# Calculated volume per atom and formation energy of crystals that contain silicon

The following values of volume per atom and formation energy were computed for 12 crystals that contain silicon. All calculations were performed with MACE-MPA-0 in MACE.

<table>
<tr><th>crystal</th><th>volume per atom (Å³)</th><th>formation energy (eV/atom)</th></tr>
<tr><td>Cs2SiAs2 (Ibam)</td><td>35.73</td><td>-0.47</td></tr>
<tr><td>Si9C (Imm2)</td><td>18.20</td><td>0.14</td></tr>
<tr><td>YRu2Si2 (I4/mmm)</td><td>16.95</td><td>-0.92</td></tr>
<tr><td>PtIrSiGe (Pmc2_1)</td><td>15.51</td><td>-0.54</td></tr>
<tr><td>PtRhSi (half-Heusler)</td><td>15.07</td><td>-0.81</td></tr>
<tr><td>NiPt6Si (P4/mmm)</td><td>14.67</td><td>-0.19</td></tr>
<tr><td>SiSnC2 (P6_3mc)</td><td>13.55</td><td>0.37</td></tr>
<tr><td>CoNi2Si6 (I4/mmm)</td><td>13.25</td><td>-0.42</td></tr>
<tr><td>SiGeN2O (P1)</td><td>13.23</td><td>-1.18</td></tr>
<tr><td>Ni5Pd2IrSi8 (Cm)</td><td>13.11</td><td>-0.53</td></tr>
<tr><td>Co2Ni2SiGe3 (P1)</td><td>13.11</td><td>-0.34</td></tr>
<tr><td>In2SiGeO7 (C2/m)</td><td>12.95</td><td>-2.10</td></tr>
</table>

At one end of the range lies SiSnC2, whose formation energy of 0.37 eV/atom is the highest in the table. At the other end lies In2SiGeO7, with -2.10 eV/atom. The volume per atom and the formation energy appear to vary independently of each other in this set.

These calculations say nothing about whether each crystal can be made. Some of the crystals considered exist only on paper.